# Status of the effective hole mass, formation energy, effective electron mass and lattice thermal conductivity at 300 K calculations for crystals of space group R3m

Below are the effective hole mass, formation energy, effective electron mass and lattice thermal conductivity at 300 K for 7 crystals of space group R3m. I obtained every value from r2SCAN calculations run in the unnamed code.

| crystal | hole mass (mₑ) | formation energy (eV/atom) | electron mass (mₑ) | lattice thermal conductivity at 300 K (W/(m K)) |
|---|---|---|---|---|
| Zn3CdSeS3 | 0.408 | -0.90 | 0.169 | 11 |
| Al4CdAs4Te | 0.390 | -0.55 | 0.343 | 12 |
| Al4CdAs4Se | 0.305 | -0.65 | 0.342 | 16 |
| Al4CdAs4S | 0.327 | -0.68 | 0.343 | 20 |
| Al2In3P5 | 0.272 | -0.50 | 0.374 | 29 |
| Ga2In5P7 | 0.207 | -0.39 | 0.156 | 29 |
| Al4SbAs2P | 0.284 | -0.52 | 0.332 | 40 |

- Al4SbAs2P comes out with the highest lattice thermal conductivity at 300 K in the table, 40 W/(m K), while the lowest lattice thermal conductivity at 300 K, 11 W/(m K), belongs to Zn3CdSeS3.
- As far as I can see, the effective hole mass tends to run against the lattice thermal conductivity at 300 K: where the lattice thermal conductivity at 300 K is higher, the effective hole mass is usually smaller.
- The trend fails for Al4SbAs2P and Ga2In5P7. Al4SbAs2P leads in lattice thermal conductivity at 300 K, 40 W/(m K) to 29 W/(m K), and yet its effective hole mass of 0.284 mₑ is larger than the 0.207 mₑ of Ga2In5P7.
- Down the group, the lattice thermal conductivity at 300 K goes down at every step: Al4CdAs4S 20 W/(m K), Al4CdAs4Se 16 W/(m K), Al4CdAs4Te 12 W/(m K).